# Values of change in volume per atom and substitution energy for point defects in crystals that contain tantalum

We calculated change in volume per atom and substitution energy for 9 point defects in crystals that contain tantalum. The method was PBE+D3(BJ) and the program was VASP. The results are collected in the table below.

| crystal | crystal structure | defect | change in volume (%) | substitution energy (eV) |
|---|---|---|---|---|
| Ta2TeSe3 | P3m1 | As-doped, cell of 36 atoms | -0.270 | 0.97 |
| TaWS4 | P-3m1 | Nb-doped, cell of 36 atoms | -0.163 | 0.00 |
| TaSnSe4 | P-3m1 | Nb-doped, cell of 24 atoms | -0.143 | -0.13 |
| TaS2 | P6_3/mmc | As-doped, cell of 24 atoms | -0.086 | 2.34 |
| TaSe2 | CdI2 type | In-doped, −3% biaxial strain in the (0001) plane, cell of 27 atoms | 0.374 | 3.12 |
| TaW3Se4S4 | P3m1 | Nb-doped, cell of 36 atoms | 0.502 | -0.83 |
| TaWSe4 | P-6m2 | Sc-doped, cell of 24 atoms | 1.284 | -0.67 |
| TaMo3S8 | Pmm2 | Br-doped, cell of 24 atoms | 1.493 | 0.03 |
| TaNbSeS3 | P3m1 | Bi-doped, cell of 24 atoms | 4.786 | 4.31 |

The highest substitution energy in this set belongs to Bi-doped TaNbSeS3, and the lowest substitution energy belongs to Nb-doped TaW3Se4S4. Their values are 4.31 eV and -0.83 eV. We find no clear trend connecting substitution energy and change in volume per atom for these crystals.

The defects have no charge. When atoms are added or removed, they are exchanged with the pure elements, and the energies are given on that basis.